The table collects PBE+D3(BJ) results from Quantum ESPRESSO 7.5 for the volume per atom and density of 10 crystals of space group P3m1. Only the mean atomic mass derives from the formula itself, not from the calculations. Some of these crystals exist only on paper, and calculations of this kind do not tell whether the others can be made.

```
crystal    mean atomic mass (u)  volume per atom (Å³)  density (g/cm³)
GaInSe2                   85.62                  26.7              5.3
In2B2PN3                  40.53                  13.1              5.1
Sn2SeS3                   68.76                  23.3              4.9
AlB3SbN3                  27.90                   9.6              4.8
Zn2PBr                    60.41                  23.2              4.3
Al2B4SbN5                 24.08                  11.3              3.5
Li4I3Cl                   55.49                  27.7              3.3
Al2B4AsN5                 20.18                  10.6              3.2
AlBP2                     24.93                  14.0              3.0
Al2B4PN5                  16.52                  10.3              2.7
```

Of all crystals listed, Li4I3Cl shows the largest volume per atom, at 27.7 Å³, while AlB3SbN3 shows the smallest, at 9.6 Å³. The volume per atom and the mean atomic mass follow a common tendency, with a larger volume per atom generally going with a higher mean atomic mass. The tendency does not hold for Al2B4SbN5 and AlB3SbN3. With a volume per atom of 11.3 Å³, Al2B4SbN5 exceeds AlB3SbN3 (9.6 Å³) in this respect, but its mean atomic mass of 24.08 u is lower than that of AlB3SbN3, which is 27.90 u.